Listed here are 17 crystals of two elements together with their density, volume per atom and cohesive energy, each calculated with r2SCAN in VASP.

\begin{tabular}{lrrrr}
\hline
crystal & structure & density (g/cm³) & volume per atom (Å³) & cohesive energy (eV/atom) \\
\hline
Na3P & ReO3 type & 1.01 & 41.09 & 1.946 \\
MgC2 & P4\_2/mnm & 2.11 & 12.68 & 5.336 \\
AlP & P4\_2/mnm & 2.25 & 21.42 & 4.175 \\
SiN & Pnnm & 2.81 & 12.45 & 5.697 \\
SiS2 & rutile & 2.88 & 17.75 & 3.897 \\
BeO & wurtzite & 3.02 & 6.88 & 6.291 \\
CaF2 & fluorite & 3.20 & 13.50 & 5.511 \\
MgSe & zinc blende & 3.27 & 26.18 & 3.598 \\
CN & Pnnm & 3.50 & 6.17 & 5.798 \\
Rb2O & antifluorite & 4.02 & 25.73 & 2.497 \\
GaP & wurtzite & 4.13 & 20.23 & 3.627 \\
BaO & P6\_3/mmc & 5.12 & 24.84 & 5.145 \\
Ag3P & R-3m & 5.50 & 26.76 & 2.783 \\
GaSb & zinc blende & 5.51 & 28.87 & 2.915 \\
BSb & wurtzite & 6.08 & 18.11 & 4.035 \\
BaO & NiAs type & 6.20 & 20.52 & 5.171 \\
TeO3 & R-3c & 6.35 & 11.48 & 3.653 \\
\hline
\end{tabular}

The cohesive energy ranges from 1.946 eV/atom for Na3P to 6.291 eV/atom for BeO. On the whole, the cohesive energy is lower where the volume per atom is larger, though the tendency is not strict. Comparing BaO (NiAs type) with TeO3 gives a counterexample. The volume per atom is larger for BaO (NiAs type) (20.52 Å³ against 11.48 Å³), while the cohesive energy is higher (5.171 eV/atom against 3.653 eV/atom). Averaged over the 4 crystals that contain phosphorus, the cohesive energy is 3.133 eV/atom. For the others the average is 4.580 eV/atom.